For this report, the volume per atom and density of 14 crystals of space group P6/mmm were calculated with PBE using VASP, and the results are collected in the following table. While the other values come from the calculations, the mean atomic mass is fixed by the formula of each crystal.

| crystal | volume per atom (Å³) | density (g/cm³) | mean atomic mass (u) |
|---|---|---|---|
| GaH2 | 8.40 | 4.7 | 23.91 |
| NbAl2N3 | 10.38 | 5.0 | 31.48 |
| MgCdF4 | 11.65 | 5.1 | 35.45 |
| Ga2GeO3 | 12.23 | 5.9 | 43.35 |
| OsRe2 | 14.96 | 20.8 | 187.55 |
| BeAl | 15.22 | 2.0 | 18.00 |
| YMo6 | 20.59 | 7.7 | 94.94 |
| CoSiGe3 | 21.14 | 4.8 | 60.98 |
| Hf3Ta2F | 23.29 | 10.9 | 152.73 |
| Hf2SnS3 | 23.35 | 6.8 | 95.31 |
| Zr3NbTe2 | 23.71 | 7.3 | 103.63 |
| AlGa2Sb3 | 28.15 | 5.2 | 88.62 |
| BiSb2Se | 28.94 | 7.6 | 132.87 |
| Cs2Ru | 36.94 | 5.5 | 122.30 |

The two ends of the range of density are OsRe2, with the highest density of 20.8 g/cm³, and BeAl, with the lowest density of 2.0 g/cm³. Crystals with a higher density tend to have a higher mean atomic mass as well, although this is a general tendency and not a strict rule. One exception can be seen when comparing YMo6 with Cs2Ru. Although YMo6 has the higher density (7.7 g/cm³ against 5.5 g/cm³), its mean atomic mass of 94.94 u is lower than that of Cs2Ru, which is 122.30 u. It may seem surprising that Cs2Ru is less dense than YMo6 even though its atoms are heavier. The explanation is that each atom of Cs2Ru occupies 36.94 Å³, against 20.59 Å³ for YMo6, and since density is mean atomic mass over volume per atom, the extra space more than makes up for the heavier atoms. The mean density of the other crystals is 7.9 g/cm³, while the 3 that contain aluminium reach a mean of 4.1 g/cm³.